Results for crystals of space group P2_12_12_1 that contain oxygen: lattice parameter c and band gap

This section reports lattice parameter c and band gap of 10 crystals of space group P2_12_12_1 that contain oxygen, computed with r2SCAN in the unnamed plane-wave code.

\begin{tabular}{lrr}
\hline
crystal & c (Å) & band gap (eV) \\
\hline
KSi2BO6 & 10.4447 & 6.19 \\
SeO2 & 8.0844 & 3.79 \\
TeO2 & 8.7845 & 3.49 \\
TiSnO4 & 9.4604 & 3.12 \\
HfTiO4 & 9.4934 & 3.02 \\
Rb2PbO2 & 11.3057 & 2.77 \\
Na2PbO2 & 9.7825 & 2.70 \\
Rb2SnO2 & 11.2710 & 2.54 \\
Li2PbO2 & 8.5165 & 2.46 \\
TiVO4 & 9.1105 & 0.28 \\
\hline
\end{tabular}

No clear dependence of the lattice parameter c on the band gap can be read from the table. In this table the lattice parameter c is largest for Rb2PbO2 and smallest for SeO2, with values of 11.3057 Å and 8.0844 Å.